## A table of crystals that contain cobalt and their Fermi velocity and net spin moment per atom

The table lists 14 crystals that contain cobalt. For each one it gives the Fermi velocity and net spin moment per atom. All values were calculated with PBE in FLEUR. The crystal structures were relaxed beforehand with a different method, PBEsol. Calculations like these cannot tell whether every one of these crystals can actually be made. Some exist only on paper.

| crystal | mean Fermi velocity (×10⁵ m/s) | net moment per atom (μB) |
|---|---|---|
| TiVMnCo (P4mm) | 2.389 | 0.202 |
| Al3Co (R-3m) | 5.103 | 0.125 |
| Co3Pd (P4/mmm) | 3.129 | 1.349 |
| InFeCo2 (Heusler) | 5.838 | 1.274 |
| Fe2CoPd (Cmmm) | 3.140 | 1.839 |
| Co2RhIr (R-3m) | 3.561 | 0.883 |
| Co3Pd (Fm-3m) | 2.912 | 1.412 |
| TiCo2Sn (Heusler) | 3.309 | 0.500 |
| CoNi2Ru (P-6m2) | 2.525 | 0.668 |
| AlFeCoNi (P4mm) | 2.467 | 1.099 |
| AlCo2Rh (R-3m) | 2.296 | 0.569 |
| MnAlCoNi (P4mm) | 3.712 | 1.140 |
| Co2AgIr (Pmm2) | 2.575 | 1.010 |
| FeCoNi (Imm2) | 2.510 | 1.590 |

The net spin moment per atom ranges from 0.125 μB for Al3Co up to 1.839 μB for Fe2CoPd. The Fermi velocity and the net spin moment per atom show no clear link in this table. Similar Fermi velocity does not mean similar net spin moment per atom. CoNi2Ru and FeCoNi show this, with a Fermi velocity of 2.525 ×10⁵ m/s and 2.510 ×10⁵ m/s but a net spin moment per atom of 0.668 μB and 1.590 μB.